A table of density, formation energy, mean nearest-neighbour distance and density of states at the Fermi level for crystals of two elements

What follows is a table of 11 crystals of two elements with their density, formation energy, mean nearest-neighbour distance and density of states at the Fermi level, each value calculated with r2SCAN in the unnamed code.

| crystal | density (g/cm³) | formation energy (eV/atom) | mean nearest-neighbour distance (Å) | DOS at the Fermi level (states/eV per atom) |
|---|---|---|---|---|
| NiSi (Pnma) | 6.1 | -0.4770 | 2.2635 | 0.26 |
| Ru4C (Pm-3m) | 11.0 | 0.4182 | 2.1521 | 1.15 |
| NiSi2 (fluorite) | 4.9 | -0.3515 | 2.3312 | 0.27 |
| AlP (rock salt) | 3.0 | -0.3804 | 2.5235 | 0.30 |
| GeSn (zinc blende) | 5.5 | 0.0298 | 2.6538 | 0.00 |
| TiTa (R-3m) | 10.6 | 0.1437 | 2.9383 | 1.37 |
| Hf3O (R-3c) | 13.4 | -1.4597 | 2.2420 | 0.23 |
| Zr3S (R-3c) | 5.8 | -0.8619 | 2.4745 | 0.55 |
| TiTa (P3m1) | 10.6 | 0.1628 | 2.8960 | 1.38 |
| Pd4C (Pm-3m) | 10.6 | 0.2262 | 2.2194 | 0.68 |
| Al7In (R-3m) | 3.6 | 0.0830 | 2.8210 | 0.38 |

The density of states at the Fermi level follows the formation energy fairly well, in the sense that crystals whose formation energy is higher mostly have a higher density of states at the Fermi level too. An example that does not follow the pattern is GeSn, whose formation energy of 0.0298 eV/atom exceeds the -0.8619 eV/atom of Zr3S, while the density of states at the Fermi level of GeSn (0.00 states/eV per atom) is lower than that of Zr3S (0.55 states/eV per atom). TiTa (P3m1) comes out with the highest density of states at the Fermi level in the table (1.38 states/eV per atom), and GeSn with the lowest density of states at the Fermi level (0.00 states/eV per atom).